Calculations with PET-OMat-S in UPET 0.3.1 gave the distance to the site's neighbours and change in volume per atom of 16 point defects in crystals that contain antimony. The table shows the results.

```
crystal      crystal structure                                              defect  mean distance to neighbours (Å)  change in volume (%)
In2Bi3Sb                 P-6m2                          Si-doped, cell of 24 atoms                            2.941                 -1.54
NaSnSb                  P6_3mc                          Si-doped, cell of 24 atoms                            3.001                 -2.25
In3SbAsP                  Imm2                          Si-doped, cell of 30 atoms                            2.603                 -1.84
B6Sb5N                    P31m                          Si-doped, cell of 36 atoms                            1.859                  2.59
Al3GaSb4                   R3m                          Pb-doped, cell of 32 atoms                            2.935                  2.16
GaInSbP                   P3m1      25% Si, +2% biaxial strain in the (0001) plane                            2.565                  0.90
Al2Ga2SbAs3              P-4m2                          Si-doped, cell of 32 atoms                            2.441                 -1.74
Al2SbAs                    R3m                          Zn-doped, cell of 28 atoms                            2.583                 -0.14
Ga5In3Sb8                   Pm                          Sn-doped, cell of 32 atoms                            2.905                  1.82
Al3Ga2Sb5                  R3m                          Sn-doped, cell of 30 atoms                            2.655                  0.09
CdSnSb2                  I-42d  12.5% In, +0.75% biaxial strain in the (001) plane                            2.855                 -0.27
Ga5Sb2AsP2                 R3m                                            6.67% Zn                            2.549                 -0.69
Al3GaSb2AsP                 Pm                          Te-doped, cell of 32 atoms                            2.758                  0.28
InAu2Sb                   Pmmn                                            12.5% Pb                            3.025                  0.82
Al2GaSb2As                P3m1                          Te-doped, cell of 24 atoms                            2.762                  0.67
Zr3Ni3Sb4                I-43d                                            12.5% Sn                            2.570                  0.05
```

The distance to the site's neighbours is largest for InAu2Sb with 12.5% Pb, at 3.025 Å. It is smallest for Si-doped B6Sb5N, at 1.859 Å. We find no clear link between the change in volume per atom and the distance to the site's neighbours here.